# A table of gap between filled and empty levels and maximum atomic spin moment for point defects in crystals that contain fluorine

We worked through 9 point defects in crystals that contain fluorine in GPAW, computing the gap between filled and empty levels and maximum atomic spin moment of each with LDA, and the results went into the table below. The geometries came from an earlier relaxation with PBE.

```
crystal	crystal structure	defect	gap between filled and empty levels (eV)	max. spin moment of an atom (μB)
MgF2	rutile	Au-doped, +1.5% biaxial strain in the (001) plane, cell of 24 atoms	0.3	0.64
NaAuF4	I4/mcm	Sn-doped, cell of 24 atoms	0.5	0.57
MgHgF4	Cmmm	S-doped, −0.8% biaxial strain in the (100) plane, cell of 24 atoms	0.2	0.42
GaF3	R-3c	Ga vacancy, cell of 31 atoms	0.3	0.36
AlF3	ReO3 type	Al vacancy, cell of 31 atoms	0.1	0.31
KSrCO3F	Amm2	Bi-doped, +2% biaxial strain in the (11-20) plane, cell of 28 atoms	0.4	0.30
CaZnF4	I4_1/a	F vacancy, cell of 23 atoms	0.0	0.28
LiBiF6	R-3	Hf-doped, cell of 32 atoms	0.0	0.11
Na2LiF3	P-3m1	Na vacancy, cell of 23 atoms	0.0	0.10
```

On the whole, maximum atomic spin moment and gap between filled and empty levels moved together here. Where the maximum atomic spin moment was larger, the gap between filled and empty levels was mostly larger. One exception was S-doped MgHgF4 against Bi-doped KSrCO3F. S-doped MgHgF4 had the larger maximum atomic spin moment (0.42 μB against 0.30 μB), yet its gap between filled and empty levels was smaller, 0.2 eV against 0.4 eV.